We calculated the effective hole mass and effective electron mass of 8 crystals that contain selenium with PW91 in GPAW 26.7.0, and the table summarizes the results. The crystal structures had been relaxed with PBE before these calculations. The mean atomic mass is included for reference. It is fixed by the formula, not computed.

```
crystal     structure  hole mass (mₑ)  electron mass (mₑ)  mean atomic mass (u)
BaLi2SnSe4      I-42m           0.760                0.47                 73.23
RbAgSe         I4/mmm           1.109                0.42                 90.77
ZnCd3Se4           Cm           0.190                0.06                 89.81
Ge2SnTe2Se       P3m1           0.205                0.29                 99.69
Zn6Te4SeS        C222           0.196                0.09                 84.48
Mg2Zn2SeS3       Amm2           0.505                0.20                 44.32
WSe3           P4/ncc           1.135                0.71                105.19
Cd8TeSe7         P3m1           0.150                0.05                 98.73
```

WSe3 has the largest effective electron mass in the table (0.71 mₑ), and Cd8TeSe7 the smallest (0.05 mₑ). The effective hole mass and the effective electron mass tend to go together in this table: a larger effective hole mass usually comes with a larger effective electron mass. RbAgSe and BaLi2SnSe4 go against this trend. RbAgSe has the larger effective hole mass of the two (1.109 mₑ against 0.760 mₑ), yet its effective electron mass (0.42 mₑ) is smaller than that of BaLi2SnSe4 (0.47 mₑ). Of the crystals in the table, 3 contain zinc. Their mean effective electron mass is 0.12 mₑ, while the others average 0.39 mₑ.